The table lists 10 crystals with the fluorite structure with their mean nearest-neighbour distance and density. All values were calculated with PBEsol in the unnamed code.

```
crystal  mean nearest-neighbour distance (Å)  density (g/cm³)
AuPd2                                   2.62             12.2
PaO2                                    2.33             11.1
WSi2                                    2.53              8.0
PaS2                                    2.77              7.5
MoO2                                    2.12              7.2
HfSi2                                   2.68              6.6
LaN2                                    2.49              5.8
TiSi2                                   2.54              3.4
CaO2                                    2.35              3.0
CaSi2                                   2.82              2.3
```

Do not look for a pattern between density and mean nearest-neighbour distance here. The table shows none.